Here we look at 13 films that contain silicon. For each one, the density of states near the Fermi level and work function were calculated with LDA, using VASP. Note for beginners: the structures were not relaxed with the same method. That step was done beforehand with PBE.

| crystal | crystal structure | film | DOS within 0.2 eV of the Fermi level (states/eV per atom) | work function (eV) |
|---|---|---|---|---|
| NiSi(100) | Pnma | 10.4 Å | 0.40 | 5.06 |
| Si5Ge3C2(100) | I-4m2 | 5.4 Å | 0.41 | 5.19 |
| CoPtSi4(11-20) | R-3m | 7.8 Å | 0.42 | 5.25 |
| Si2GeC(100) | Pmn2_1 | 5.2 Å | 0.45 | 5.01 |
| NiPdSi2(010) | Pmc2_1 | 11.9 Å | 0.47 | 4.62 |
| PdPtSi2(010) | Pmc2_1 | 6.1 Å | 0.48 | 5.22 |
| TiMoSi2Ge2(110) | F222 | 4.2 Å | 0.55 | 4.87 |
| MoSiGe(100) | I4mm | 8.2 Å | 0.66 | 4.98 |
| WSiGe(010) | Pmmn | 12.1 Å | 0.66 | 4.69 |
| TiSi2(100) | Fddd | 7.2 Å | 0.66 | 4.14 |
| HfPtSi2(010) | Pmc2_1 | 6.8 Å | 0.71 | 3.64 |
| TiSi(010) | Cmmm | 10.5 Å | 0.75 | 3.93 |
| HfTaSi(110) | Fmmm | 8.9 Å | 0.77 | 4.06 |

As a rule, crystals with a larger work function have a lower density of states near the Fermi level, though there are exceptions. Compare MoSiGe(100) with NiPdSi2(010). Although MoSiGe(100) has the larger work function of the two (4.98 eV and 4.62 eV), its density of states near the Fermi level of 0.66 states/eV per atom is higher than the 0.47 states/eV per atom of NiPdSi2(010).

Compare Si2GeC(100) with MoSiGe(100). Their work function is almost identical, at 5.01 eV and 4.98 eV, yet the density of states near the Fermi level is 0.45 states/eV per atom for Si2GeC(100) and 0.66 states/eV per atom for MoSiGe(100). The highest density of states near the Fermi level in this table is that of HfTaSi(110), 0.77 states/eV per atom, while the lowest is that of NiSi(100), 0.40 states/eV per atom.